Crystals of four elements: calculated band gap and density

The table below lists 7 crystals of four elements together with their band gap and density, all of which were calculated with PBE in CP2K.

| crystal | structure | band gap (eV) | density (g/cm³) |
|---|---|---|---|
| Na5Li3HfO6 | R3 | 3.04 | 3.726 |
| AlIn2As2P | I-4m2 | 0.39 | 4.563 |
| BaCaTi2O6 | Imm2 | 2.45 | 4.732 |
| ZnCoSi2As2 | R3m | 0.00 | 5.466 |
| Ba4NbInO8 | C2/m | 2.58 | 6.035 |
| SrAl2PbO6 | P4/mmm | 0.00 | 6.566 |
| CoNiSiGe | Pmn2_1 | 0.00 | 7.096 |

Averaged over the 4 crystals that contain oxygen, the band gap comes to 2.02 eV. The remaining crystals give a mean of 0.13 eV. Crystals with a larger band gap tend to have a lower density, although this is a tendency rather than a strict rule. Compare Ba4NbInO8 with AlIn2As2P: Ba4NbInO8 has the larger band gap, 2.58 eV against 0.39 eV, while its density of 6.035 g/cm³ is higher than the 4.563 g/cm³ of AlIn2As2P.